Here we collect 13 crystals of space group P3m1 and their elastic constant C11, bulk modulus, volume per atom and formation energy. Every value was calculated with SevenNet-0, using SevenNet.

| crystal | C11 (GPa) | bulk modulus (GPa) | volume per atom (Å³) | formation energy (eV/atom) |
|---|---|---|---|---|
| AlGaIn2Sb4 | 56.6 | 39.8 | 33.27 | -0.13 |
| GaIn2Sb2As | 55.7 | 38.8 | 32.05 | -0.15 |
| Ge7Pb | 47.8 | 38.8 | 26.33 | 0.08 |
| Al2In2Sb2PN | 63.9 | 51.0 | 25.40 | -0.09 |
| Al6AsP5 | 128.3 | 83.6 | 21.25 | -0.62 |
| Zn2Be2SeS3 | 114.6 | 69.7 | 18.16 | -0.84 |
| Al6CoPt3 | 184.4 | 133.6 | 15.67 | -0.87 |
| ZrWC | 326.4 | 244.0 | 14.60 | -0.38 |
| CrFe8W3 | 397.0 | 257.8 | 12.02 | -0.11 |
| HfSi3C4 | 347.4 | 206.5 | 11.68 | -0.22 |
| TiCrC | 263.7 | 125.9 | 11.51 | -0.45 |
| FeCoNi | 245.7 | 131.7 | 10.64 | 0.07 |
| ZrTiMoN3 | 318.6 | 245.4 | 10.61 | -1.20 |

- There is a rough trend that the bulk modulus is higher where the elastic constant C11 is higher.
- HfSi3C4 and ZrTiMoN3 do not follow this. The elastic constant C11 of HfSi3C4 is higher (347.4 GPa versus 318.6 GPa), but its bulk modulus of 206.5 GPa is lower than the 245.4 GPa of ZrTiMoN3.
- Of all crystals in the table, CrFe8W3 has the highest elastic constant C11 (397.0 GPa) and Ge7Pb the lowest elastic constant C11 (47.8 GPa).